Table of effective hole mass and effective electron mass for crystals that contain cadmium

Below are 9 crystals that contain cadmium. For each, the table gives effective hole mass and effective electron mass as calculated with r2SCAN in GPAW.

\begin{tabular}{lrr}
\hline
crystal & hole mass (mₑ) & electron mass (mₑ) \\
\hline
CaCdSn2O6 (R3) & 2.2 & 0.279 \\
HfCd4SiO8 (P2/m) & 2.6 & 0.246 \\
AlInCd2O5 (P6\_3/mmc) & 2.1 & 0.177 \\
Zn2CdHgS4 (P3m1) & 0.5 & 0.149 \\
Cd12TeSeS10 (P1) & 0.4 & 0.142 \\
CaCd2P2 (P-3m1) & 0.2 & 0.141 \\
ZnCdSeS (Pm) & 0.3 & 0.141 \\
Cd8TeSe4S3 (P3m1) & 0.3 & 0.114 \\
Cd6TeSe4S (Cm) & 0.3 & 0.103 \\
\hline
\end{tabular}

HfCd4SiO8 has the largest effective hole mass in the table, 2.6 mₑ. CaCd2P2 has the smallest effective hole mass, 0.2 mₑ. There is a tendency here. Crystals with a larger effective hole mass usually have a larger effective electron mass. Cd6TeSe4S goes against this: its effective hole mass is larger than that of CaCd2P2 (0.3 mₑ against 0.2 mₑ), yet its effective electron mass is smaller (0.103 mₑ against 0.141 mₑ). Split the table by whether the crystals contain oxygen. The 3 that do have a mean effective hole mass of 2.3 mₑ. The others average 0.3 mₑ.